## Table of longitudinal speed of sound, volume per atom and elastic constant C12 for crystals of three elements

In the following table, 6 crystals of three elements are compared by their longitudinal speed of sound, volume per atom and elastic constant C12, as calculated with LDA in VASP 6.6.1.

| crystal | structure | longitudinal speed of sound (km/s) | volume per atom (Å³) | C12 (GPa) |
|---|---|---|---|---|
| TiSnO3 | cubic perovskite | 7.396 | 11.598 | 133.16 |
| LiZnP | half-Heusler | 6.324 | 14.719 | 42.57 |
| ZnCdTe2 | P-4m2 | 3.553 | 29.986 | 27.45 |
| MgZnO2 | P3m1 | 6.825 | 11.468 | 127.26 |
| GaBiO3 | R3c | 4.827 | 11.672 | 147.69 |
| TiTaCo6 | P4/mmm | 6.475 | 10.954 | 216.75 |

A higher elastic constant C12 tends to go with a smaller volume per atom, although the relation is not strict. The tendency does not hold for GaBiO3 and MgZnO2: GaBiO3 has the higher elastic constant C12 of the two, 147.69 GPa against 127.26 GPa, but its volume per atom, 11.672 Å³, is larger than that of MgZnO2, 11.468 Å³.

At 29.986 Å³, ZnCdTe2 has the largest volume per atom in the table, and TiTaCo6, at 10.954 Å³, has the smallest. Separating the 3 crystals that contain zinc from the rest gives mean volume per atom values of 18.724 Å³ and 11.408 Å³ respectively.